Values of density, volume per atom and formation energy obtained for crystals of space group P-3m1 that contain carbon

The following table contains the density, volume per atom and formation energy of 15 crystals of space group P-3m1 that contain carbon. These values were obtained by calculation with PET-MAD-S 1.6, run in UPET 0.3.1. The mean atomic mass given in the table was not a result of the calculations but followed from the chemical formula.

\begin{tabular}{lrrrr}
\hline
crystal & density (g/cm³) & mean atomic mass (u) & volume per atom (Å³) & formation energy (eV/atom) \\
\hline
Ti3Mo3C2N4 & 6.942 & 42.6 & 10.196 & -0.7371 \\
TaNbVC3 & 9.536 & 60.1 & 10.472 & -0.6593 \\
Ti2TaC3 & 8.234 & 52.1 & 10.510 & -0.9849 \\
Ta5VC6 & 13.240 & 85.6 & 10.742 & -0.7030 \\
TiTa2C3 & 11.423 & 74.3 & 10.800 & -0.8725 \\
Hf3Mo3C2N4 & 10.963 & 75.3 & 11.402 & -0.6086 \\
Zr2TiC3 & 6.050 & 44.4 & 12.185 & -1.0071 \\
Zr6CN5 & 7.068 & 52.4 & 12.322 & -1.8459 \\
Ta3C2 & 14.721 & 113.4 & 12.789 & -0.6924 \\
Nb3C2 & 7.667 & 60.5 & 13.113 & -0.6354 \\
Ta3WC2 & 15.462 & 125.1 & 13.437 & -0.5557 \\
CdHgC2N4 & 5.998 & 49.1 & 13.602 & 0.1736 \\
Nb4Al2CN & 6.562 & 56.5 & 14.285 & -0.7025 \\
Hf3TiAl2C2 & 8.713 & 82.7 & 15.755 & -0.7862 \\
Rb2PtC2 & 5.020 & 78.0 & 25.803 & -0.1912 \\
\hline
\end{tabular}

Of the crystals in the table, Ta3WC2 had the highest density, at 15.462 g/cm³, and Rb2PtC2 the lowest, at 5.020 g/cm³. A higher density was usually found in the crystals whose mean atomic mass was higher. This tendency did not hold for Rb2PtC2 and Ti2TaC3. Although Rb2PtC2 had the higher mean atomic mass (78.0 u against 52.1 u), its density of 5.020 g/cm³ was lower than the 8.234 g/cm³ of Ti2TaC3. Although the atoms of Rb2PtC2 were heavier on average, Rb2PtC2 was less dense than Ti2TaC3. This was because each atom occupied more volume, 25.803 Å³ compared with 10.510 Å³. A mean density of 12.103 g/cm³ was found for the 6 crystals that contain tantalum, against 7.220 g/cm³ for the rest.